For 9 sheets that contain hafnium, the effective electron mass, mean nearest-neighbour distance and ionisation energy were calculated with PBE+D3(BJ) using GPAW. The results are collected in the following table.

| crystal | form | electron mass (mₑ) | mean nearest-neighbour distance (Å) | ionisation energy (eV) |
|---|---|---|---|---|
| Hf2TiSnS8 | single layer | 0.4 | 2.4958 | 6.4 |
| ZrHf2S6 | 2 layers | 0.5 | 2.5445 | 6.3 |
| HfS2 | 4 layers | 0.4 | 2.5429 | 6.3 |
| HfPt2S6 | single layer | 1.1 | 2.4243 | 6.2 |
| Hf2SeS3 | single layer | 0.4 | 2.5636 | 6.0 |
| HfS3 | single layer | 0.4 | 2.3430 | 5.9 |
| ZrHf3Se3S5 | single layer | 0.3 | 2.5772 | 5.8 |
| ZrHf3Se7S | 2 layers | 0.3 | 2.6391 | 5.5 |
| ZrHf3Se8 | single layer | 0.3 | 2.6753 | 5.5 |

A comparison of group means shows that the 4 crystals that contain selenium average 5.7 eV in ionisation energy, and the others 6.2 eV. As a rule, though not without exceptions, a higher ionisation energy is accompanied by a larger effective electron mass. Against this tendency, Hf2TiSnS8 has a higher ionisation energy than HfPt2S6 (6.4 eV and 6.2 eV) but a smaller effective electron mass (0.4 mₑ and 1.1 mₑ).